# Calculated maximum shift of a host atom and defect formation energy of point defects in crystals that contain gallium

The table below lists the maximum shift of a host atom and defect formation energy of 17 point defects in crystals that contain gallium, as calculated with MACE-MPA-0 in MACE.

```
crystal      crystal structure                                             defect  max. shift of a host atom (Å)  defect formation energy (eV)
AlGaInAs3                   Pm  Al-on-Ga antisite (site 1 of 2), cell of 24 atoms                           0.02                          -0.3
Ga2InCuO4                P-6m2                Cu-on-Ga antisite, cell of 32 atoms                           0.07                           3.4
SrGa2H2                  P-3m1                       Sr vacancy, cell of 39 atoms                           0.08                           2.8
ScGaO3                P6_3/mmc                Sc-on-Ga antisite, cell of 30 atoms                           0.09                          -4.7
Ga6Sb2AsP3                  C2   P-on-Ga antisite (site 2 of 3), cell of 48 atoms                           0.10                           1.8
Ga2SeS                       –          Se-on-S antisite, sheet, cell of 48 atoms                           0.11                           0.1
MgZnGa4O8                F-43m                Zn-on-Ga antisite, cell of 28 atoms                           0.11                           2.5
AlGaCu2O4                P-3m1                       Al vacancy, cell of 31 atoms                           0.17                           8.8
GaIn3Sb3P                 Pmm2  Ga-on-Sb antisite (site 2 of 3), cell of 32 atoms                           0.18                           0.6
ScGaN2                    Pmmn                       Ga vacancy, cell of 31 atoms                           0.20                           3.1
AlGa7Sb2P6                  Pm  Sb-on-Ga antisite (site 6 of 7), cell of 32 atoms                           0.22                           1.6
GaIn5P6                  P-4m2         In vacancy (site 3 of 3), cell of 23 atoms                           0.23                           3.5
AlGa3In2N6                P3m1  Al-on-In antisite (site 1 of 2), cell of 36 atoms                           0.25                          -3.4
MgGa2O4                 spinel                       Ga vacancy, cell of 27 atoms                           0.25                           9.2
AlGa3InN5                   Cm                  Al interstitial, cell of 31 atoms                           0.37                           3.3
GaInAsN                   P3m1                        N vacancy, cell of 35 atoms                           0.48                           0.9
Al2Ga4InSb7                 Cm         Sb vacancy (site 2 of 7), cell of 27 atoms                           1.24                           1.8
```

- Of the crystals in the table, the Sb vacancy in Al2Ga4InSb7 has the largest maximum shift of a host atom, at 1.24 Å, and the Al-on-Ga antisite in AlGaInAs3 the smallest maximum shift of a host atom, at 0.02 Å.
- In this table, maximum shift of a host atom and defect formation energy show no clear relation to each other.
- The 4 crystals that contain antimony have a mean maximum shift of a host atom of 0.43 Å, while the remaining crystals average 0.19 Å.